Table of work function and density of states near the Fermi level, films with (10-11) faces

Below are 9 films with (10-11) faces with their work function and density of states near the Fermi level. Each value was computed in VASP at the LDA level. Before these calculations, the geometries were relaxed with r2SCAN.

| crystal | crystal structure | film | work function (eV) | DOS within 0.2 eV of the Fermi level (states/eV per atom) |
|---|---|---|---|---|
| Ti(10-11) | hcp | 19.8 Å | 4.2 | 1.47 |
| Sb3Te2(10-11) | R-3m | 10.9 Å | 5.0 | 0.35 |
| Ba2N(10-11) | R-3m | 13.4 Å | 2.2 | 0.62 |
| VB2(10-11) | P6/mmm | 15.6 Å | 5.0 | 0.39 |
| NbB2(10-11) | P6/mmm | 16.6 Å | 4.7 | 0.28 |
| Zr3O2(10-11) | R-3c | 13.8 Å | 3.2 | 0.51 |
| Ru(10-11) | hcp | 4.1 Å | 5.3 | 1.14 |
| AlB2(10-11) | P6/mmm | 10.2 Å | 4.5 | 0.10 |
| Ag3Au2(10-11) | R-3m | 9.9 Å | 5.0 | 0.31 |

Sorting by work function does not sort the density of states near the Fermi level in any clear way.